Table of band gaps, crystals that contain scandium

This table holds calculated band gaps for 6 crystals that contain scandium. The method was PBE, and the program was Quantum ESPRESSO. The crystal structures were relaxed beforehand with PBEsol. The mean atomic mass is not a calculated result. It follows from the formula.

```
crystal      structure  mean atomic mass (u)  band gap (eV)
ScAl2InN4         P4mm                 33.72            0.6
YSc2N3           P-3m1                 36.81            0.0
Sc2Ga2InN5        Imm2                 41.42            1.5
KScSn2O6        P4/mmm                 41.75            1.5
La4Sc3InO12        P-1                 49.87            4.1
ScTaPb2O6         Pmm2                 73.63            2.7
```

In most cases, where the band gap is larger, the mean atomic mass is higher. Compare ScAl2InN4 and YSc2N3. ScAl2InN4 has the larger band gap, 0.6 eV against 0.0 eV. Its mean atomic mass, 33.72 u, is still lower than the 36.81 u of YSc2N3. The band gap is largest for La4Sc3InO12 and smallest for YSc2N3. The two values are 4.1 eV and 0.0 eV.

Some of these crystals exist only on paper. Whether all of them can be made is not shown by calculations like these.